# Surface energy and mean nearest-neighbour distance computed for a set of films with (11-20) faces

This table collects calculated surface energy and mean nearest-neighbour distance for 12 films with (11-20) faces, obtained with PET-OMAD-S in UPET.

| crystal | crystal structure | film | surface energy (J/m²) | mean nearest-neighbour distance (Å) |
|---|---|---|---|---|
| TlBiTeSe(11-20) | R3m | 4.3 Å | 0.3 | 2.83 |
| AuGe2SbTe5(11-20) | P3m1 | 6.3 Å | 0.4 | 2.75 |
| Al7Cu(11-20) | R-3m | 4.3 Å | 1.2 | 2.71 |
| CdSe(11-20) | wurtzite | 10.8 Å | 0.3 | 2.59 |
| Cd2SeS(11-20) | P3m1 | 6.4 Å | 0.4 | 2.50 |
| AlGaSbP(11-20) | P3m1 | 6.2 Å | 0.5 | 2.41 |
| Nb2AlC(11-20) | P6_3/mmc | 6.2 Å | 2.6 | 2.24 |
| WC(11-20) | wurtzite | 9.4 Å | 2.1 | 2.01 |
| Mg3ZnO4(11-20) | R-3m | 6.0 Å | 2.1 | 2.00 |
| Si4Ge2SnC3(11-20) | P3m1 | 6.9 Å | 0.8 | 1.98 |
| Sc2CuGeN4(11-20) | P-6m2 | 8.5 Å | 0.9 | 1.91 |
| AlN(11-20) | wurtzite | 11.0 Å | 2.4 | 1.85 |

In general, the surface energy is lower where the mean nearest-neighbour distance is larger. Nb2AlC(11-20) has a larger mean nearest-neighbour distance than Sc2CuGeN4(11-20), 2.24 Å against 1.91 Å. Its surface energy is nevertheless higher, 2.6 J/m² against 0.9 J/m².

A similar exception appears for Al7Cu(11-20) relative to AlGaSbP(11-20). Its mean nearest-neighbour distance is larger (2.71 Å against 2.41 Å), while its surface energy is higher (1.2 J/m² against 0.5 J/m²). For the 3 crystals that contain selenium, the mean surface energy is 0.3 J/m², against 1.4 J/m² for the rest.